## Films with (010) faces: mean nearest-neighbour distance and surface energy

We report here the mean nearest-neighbour distance and surface energy of 13 films with (010) faces. Each value comes from an EAM calculation run in LAMMPS.

```json
[
  {"crystal": "Fe2CoNi(010)", "crystal structure": "Cm", "film": "5.0 Å", "mean nearest-neighbour distance (Å)": 2.45, "surface energy (J/m²)": 1.93},
  {"crystal": "WMo2(010)", "crystal structure": "C2/m", "film": "8.9 Å", "mean nearest-neighbour distance (Å)": 2.71, "surface energy (J/m²)": 2.32},
  {"crystal": "ZrNi(010)", "crystal structure": "Cmcm", "film": "19.7 Å", "mean nearest-neighbour distance (Å)": 2.62, "surface energy (J/m²)": 2.03},
  {"crystal": "TiTa(010)", "crystal structure": "Cmmm", "film": "9.3 Å", "mean nearest-neighbour distance (Å)": 2.80, "surface energy (J/m²)": 1.65},
  {"crystal": "ZrTa(010)", "crystal structure": "Cmmm", "film": "7.2 Å", "mean nearest-neighbour distance (Å)": 2.90, "surface energy (J/m²)": 1.60},
  {"crystal": "Fe3Co2(010)", "crystal structure": "Fmmm", "film": "6.0 Å", "mean nearest-neighbour distance (Å)": 2.44, "surface energy (J/m²)": 1.71},
  {"crystal": "AgAu2(010)", "crystal structure": "Immm", "film": "8.2 Å", "mean nearest-neighbour distance (Å)": 2.79, "surface energy (J/m²)": 1.03},
  {"crystal": "TiTaW2(010)", "crystal structure": "Cmm2", "film": "4.6 Å", "mean nearest-neighbour distance (Å)": 2.74, "surface energy (J/m²)": 2.07},
  {"crystal": "TaW6(010)", "crystal structure": "Fmmm", "film": "9.0 Å", "mean nearest-neighbour distance (Å)": 2.73, "surface energy (J/m²)": 2.47},
  {"crystal": "Ta2W3(010)", "crystal structure": "Fmmm", "film": "4.6 Å", "mean nearest-neighbour distance (Å)": 2.72, "surface energy (J/m²)": 2.29},
  {"crystal": "CoNiCu(010)", "crystal structure": "Imm2", "film": "5.4 Å", "mean nearest-neighbour distance (Å)": 2.50, "surface energy (J/m²)": 1.82},
  {"crystal": "TaW(010)", "crystal structure": "Cmm2", "film": "6.9 Å", "mean nearest-neighbour distance (Å)": 2.76, "surface energy (J/m²)": 2.25},
  {"crystal": "WMo(010)", "crystal structure": "Imma", "film": "8.9 Å", "mean nearest-neighbour distance (Å)": 2.72, "surface energy (J/m²)": 2.37}
]
```

Of all entries, AgAu2(010) shows the lowest surface energy, 1.03 J/m², and TaW6(010) the highest, 2.47 J/m². For these crystals, knowing the mean nearest-neighbour distance says little about the surface energy. Although TiTa(010) and AgAu2(010) are very close in mean nearest-neighbour distance, at 2.80 Å and 2.79 Å, their values of the surface energy, 1.65 J/m² and 1.03 J/m², are clearly apart. The 6 crystals that contain tungsten have a mean surface energy of 2.29 J/m², the others one of 1.68 J/m².